The band gap and volume per atom of 8 crystals of space group Ia-3 were calculated with PBE by means of GPAW 26.7.0. The values are reported in the table below.

```
crystal  band gap (eV)  volume per atom (Å³)
Sn                0.00                  33.0
Cd3P2             0.00                  24.2
Ge                0.00                  22.0
Mg3P2             1.61                  21.9
Zn3As2            0.00                  21.1
Zn3P2             0.29                  18.8
In2O3             0.98                  13.5
C                 2.47                   5.6
```

In general, a larger band gap is accompanied by a smaller volume per atom, although the relation is not strict. Comparison of Mg3P2 with Zn3P2 shows a departure from this pattern. The band gap of Mg3P2 is larger (1.61 eV compared with 0.29 eV), whereas its volume per atom is larger (21.9 Å³ compared with 18.8 Å³).